## Calculated band gaps for crystals of four elements

For 16 crystals of four elements, the band gaps below were calculated with PBE0 in VASP 6.6.1. Structure relaxation was done separately, with PBE+D3(BJ). No calculation enters the mean atomic mass, which follows from the formula.

```json
[
  {"crystal": "AlAuTeSe", "structure": "Pmm2", "band gap (eV)": 0.20, "mean atomic mass (u)": 108},
  {"crystal": "GaInTeSe", "structure": "P3m1", "band gap (eV)": 1.38, "mean atomic mass (u)": 98},
  {"crystal": "TiSn3Se6S2", "structure": "P3m1", "band gap (eV)": 1.52, "mean atomic mass (u)": 78},
  {"crystal": "GaIn3TeSe3", "structure": "P3m1", "band gap (eV)": 1.65, "mean atomic mass (u)": 97},
  {"crystal": "La3ScGa2Te9", "structure": "P31m", "band gap (eV)": 1.96, "mean atomic mass (u)": 117},
  {"crystal": "Sb4Se3SI4", "structure": "Pm", "band gap (eV)": 2.54, "mean atomic mass (u)": 105},
  {"crystal": "Ti3Br4Cl2F6", "structure": "C2/m", "band gap (eV)": 2.59, "mean atomic mass (u)": 43},
  {"crystal": "LiAuICl", "structure": "Pmm2", "band gap (eV)": 3.04, "mean atomic mass (u)": 92},
  {"crystal": "Mg2CdHgI8", "structure": "Pm", "band gap (eV)": 3.56, "mean atomic mass (u)": 115},
  {"crystal": "ZrHfI4Cl4", "structure": "P2", "band gap (eV)": 3.56, "mean atomic mass (u)": 92},
  {"crystal": "ZrHfBr6Cl2", "structure": "P1", "band gap (eV)": 4.72, "mean atomic mass (u)": 82},
  {"crystal": "NaGa2AgBr8", "structure": "Amm2", "band gap (eV)": 4.79, "mean atomic mass (u)": 76},
  {"crystal": "ZrHfBr4Cl4", "structure": "P2", "band gap (eV)": 4.80, "mean atomic mass (u)": 73},
  {"crystal": "MgZnBr3Cl", "structure": "P-1", "band gap (eV)": 5.51, "mean atomic mass (u)": 61},
  {"crystal": "Mg2Zn2Br3Cl5", "structure": "P1", "band gap (eV)": 5.80, "mean atomic mass (u)": 50},
  {"crystal": "Mg2ZnCdCl8", "structure": "P-1", "band gap (eV)": 6.33, "mean atomic mass (u)": 42}
]
```

Mg2ZnCdCl8 has the largest band gap in the table (6.33 eV), and AlAuTeSe has the smallest (0.20 eV). As a rule, a higher mean atomic mass goes with a smaller band gap in this table. One exception: Mg2CdHgI8 has a higher mean atomic mass than TiSn3Se6S2 (115 u against 78 u), while its band gap is larger (3.56 eV against 1.52 eV). Likewise, ZrHfBr6Cl2 has a higher mean atomic mass than Ti3Br4Cl2F6 (82 u against 43 u), while its band gap is larger: 4.72 eV against 2.59 eV. The 3 crystals that contain zinc have a mean band gap of 5.88 eV, the others one of 2.79 eV.